What follows are calculated defect formation energy and density of states near the Fermi level for 8 point defects in crystals that contain silicon. I did the calculations in VASP 6.6.1 at the PBE level.

```
crystal,crystal structure,defect,defect formation energy (eV),DOS within 0.4 eV of the Fermi level (states/eV per atom)
Ni3PtSi4,Pm,"Ni vacancy (site 3 of 3), cell of 31 atoms",1.809,0.31
Co4NiSi10,C2/m,"Ni-on-Co antisite (site 2 of 2), cell of 30 atoms",0.131,0.26
Si4GeC3,Amm2,"Ge vacancy, cell of 31 atoms",-0.824,0.11
WMoSi3Ge,Amm2,"W-on-Ge antisite, cell of 36 atoms",2.920,0.27
SiGe4Sn3,P3m1,"Sn-on-Si antisite, cell of 32 atoms",0.124,0.10
Li2ZnSi3,P3m1,"Li vacancy (10-fold site), cell of 23 atoms",0.824,0.16
Ni5Pt3Si8,Cm,"Ni vacancy (site 4 of 4), cell of 31 atoms",1.490,0.30
HfTiSi2,P2_1/m,"Hf interstitial, cell of 33 atoms",4.716,0.39
```

The Hf interstitial in HfTiSi2 comes out on top in density of states near the Fermi level at 0.39 states/eV per atom, while the Sn-on-Si antisite in SiGe4Sn3 sits at the bottom with 0.10 states/eV per atom. There is a loose tendency for crystals with a higher density of states near the Fermi level to have a higher defect formation energy too.

An exception I noticed is the Ni vacancy in Ni3PtSi4: its density of states near the Fermi level of 0.31 states/eV per atom is above the 0.27 states/eV per atom of the W-on-Ge antisite in WMoSi3Ge, but its defect formation energy, 1.809 eV, is lower than the 2.920 eV I get for the W-on-Ge antisite in WMoSi3Ge. Split by whether they contain germanium, the crystals give mean densities of states near the Fermi level of 0.16 states/eV per atom (those 3) and 0.28 states/eV per atom (the rest).